Here are 10 point defects in crystals that contain scandium with their outward shift of the neighbours and gap between filled and empty levels. The values were calculated with PBEsol, using the unnamed plane-wave code.

```
crystal     crystal structure                                            defect  mean outward shift of neighbours (Å)  gap between filled and empty levels (eV)
Sc2Al2InN5                R3m               Al-on-In antisite, cell of 40 atoms                                 −0.13                                      0.81
Sc3Ga2InN6                 Cm         N vacancy (site 2 of 6), cell of 23 atoms                                  0.03                                      0.00
Sc2Ga2SiO8               C2/m               Ga-on-Sc antisite, cell of 39 atoms                                 −0.11                                      3.24
ScAlN2                 Pna2_1         N vacancy (site 1 of 2), cell of 31 atoms                                 −0.03                                      0.05
ScHfTaO6               P4_2nm                      Hf vacancy, cell of 35 atoms                                  0.21                                      0.00
LaScO3                   Pnma                      La vacancy, cell of 39 atoms                                  0.29                                      0.00
ScPdSb           half-Heusler               Pd-on-Sc antisite, cell of 24 atoms                                  0.08                                      0.00
ScInN2                 Pmn2_1               In-on-Sc antisite, cell of 32 atoms                                  0.07                                      1.37
ScInO3                    R3c                       O vacancy, cell of 39 atoms                                 −0.05                                      1.93
Y6ScGaN8                 C2/m  Sc-on-Y antisite (site 1 of 3), cell of 32 atoms                                 −0.08                                      0.30
```

As a rough guide, the crystals whose outward shift of the neighbours is larger are mostly the ones whose gap between filled and empty levels is smaller. An example that does not fit is the In-on-Sc antisite in ScInN2, whose outward shift of the neighbours of 0.07 Å is larger than the −0.03 Å of the N vacancy in ScAlN2, while its gap between filled and empty levels, at 1.37 eV, is larger than the 0.05 eV of the N vacancy in ScAlN2.